## Density, lattice parameter a and phonon-limited resistivity at 300 K for crystals of space group P3m1 that contain nitrogen

Listed here are 9 crystals of space group P3m1 that contain nitrogen with their density, lattice parameter a and phonon-limited resistivity at 300 K. All values were calculated with r2SCAN in the unnamed plane-wave code.

\begin{tabular}{lrrr}
\hline
crystal & density (g/cm³) & a (Å) & resistivity from phonons at 300 K (μΩ cm) \\
\hline
ZrHf2VN4 & 10.5 & 3.0676 & 90.91 \\
ZrHfNb2N4 & 9.5 & 3.0642 & 69.44 \\
Nb4MoCN4 & 8.2 & 2.9542 & 50.32 \\
HfNbV2N4 & 9.1 & 2.9172 & 35.64 \\
Ti3VAl2N2 & 4.5 & 2.9423 & 32.64 \\
NbWCN & 11.8 & 2.9316 & 29.52 \\
Ti3NbAl2N2 & 5.0 & 2.9878 & 26.99 \\
Ti3TaAl2N2 & 6.4 & 2.9794 & 25.50 \\
TiTaN & 10.5 & 3.0259 & 19.87 \\
\hline
\end{tabular}

No clear connection between phonon-limited resistivity at 300 K and lattice parameter a appears in these data. For Ti3VAl2N2 32.64 μΩ cm, Ti3NbAl2N2 26.99 μΩ cm, Ti3TaAl2N2 25.50 μΩ cm, which differ only in one element taken down a group, the phonon-limited resistivity at 300 K drops at each step.